Data set: density and lattice parameter a of crystals of space group Fmm2 that contain nitrogen

This data set contains 9 crystals of space group Fmm2 that contain nitrogen. For each, UPET with PET-OMAD-S provides the calculated density and lattice parameter a. Calculations of this kind cannot tell whether every crystal here can be made. Some of them exist only on paper.

| crystal | density (g/cm³) | a (Å) |
|---|---|---|
| Rb2Ti2Au2PN3 | 5.21 | 6.528 |
| Rb2Hf2Au2PN3 | 6.71 | 7.002 |
| Ga2In2AsN3 | 6.38 | 7.012 |
| Al3GaAs2N2 | 4.29 | 7.044 |
| K2Zr2Au2PN3 | 5.07 | 7.086 |
| Rb2Zr2Au2PN3 | 5.46 | 7.098 |
| Cs2Zr2Au2PN3 | 5.82 | 7.145 |
| Ba2Ru2N3F3 | 5.13 | 7.675 |
| Ga2In2As3N | 5.80 | 7.852 |

We see no clear link between the lattice parameter a and the density across this table.